Formation energy and shear modulus for a set of crystals of space group P-6m2 that contain germanium

Here we compare 13 crystals of space group P-6m2 that contain germanium. For each one the table gives the formation energy and shear modulus. The values come from PET-OMat-S calculations in UPET.

| crystal | formation energy (eV/atom) | shear modulus (GPa) |
|---|---|---|
| Hf4AlGeC2 | -0.79 | 97.1 |
| TiCo6Si5Ge | -0.51 | 125.9 |
| TiNi6Si3Ge3 | -0.38 | 73.7 |
| MgCo6Si2Ge4 | -0.30 | 84.1 |
| ZrVCo6Ge5 | -0.30 | 86.6 |
| Fe2SiGe | -0.24 | 87.5 |
| Cr2Co2SiGe | -0.22 | 72.3 |
| Fe6Si3GeSn2 | -0.16 | 25.7 |
| Fe6Si2GeSn3 | -0.06 | 61.4 |
| CdNi2Au2Ge | 0.02 | 18.5 |
| CdNi2Cu2Ge | 0.02 | 24.3 |
| CdNi2Ag2Ge | 0.06 | 31.2 |
| Cr6GeSn | 0.19 | 72.5 |

The shear modulus and the formation energy tend to move in opposite directions. A higher shear modulus usually goes with a lower formation energy. Fe6Si3GeSn2 has a shear modulus of 25.7 GPa and a formation energy of -0.16 eV/atom. Cr6GeSn has a higher shear modulus, 72.5 GPa. Its formation energy, 0.19 eV/atom, is nonetheless higher. This pair goes against the trend. Hf4AlGeC2 shows the lowest formation energy, -0.79 eV/atom. Cr6GeSn shows the highest, 0.19 eV/atom. Follow one element down its group: CdNi2Cu2Ge 0.02 eV/atom, CdNi2Ag2Ge 0.06 eV/atom, CdNi2Au2Ge 0.02 eV/atom. The formation energy does not change in one direction.